The band gaps shown in the table for 7 crystals of two elements are not measured but computed, using v2-sregTM as implemented in VASP. It should be kept in mind that the geometries come from a prior relaxation with r2SCAN+rVV10. Mean atomic mass is included for comparison, but it comes from the formula and not from the calculations.

```
crystal  structure  band gap (eV)  mean atomic mass (u)
SnO         P4/nmm            0.0                  67.4
VTe2          Pa-3            0.2                 102.0
PbO           Pbcm            2.1                 111.6
GeO         P4/nmm            1.0                  44.3
HfS2     CdI2 type            1.2                  80.9
SnS2     CdI2 type            1.6                  60.9
VTe2     CdI2 type            0.0                 102.0
```

In this table, the band gap and the mean atomic mass show no clear relation to each other.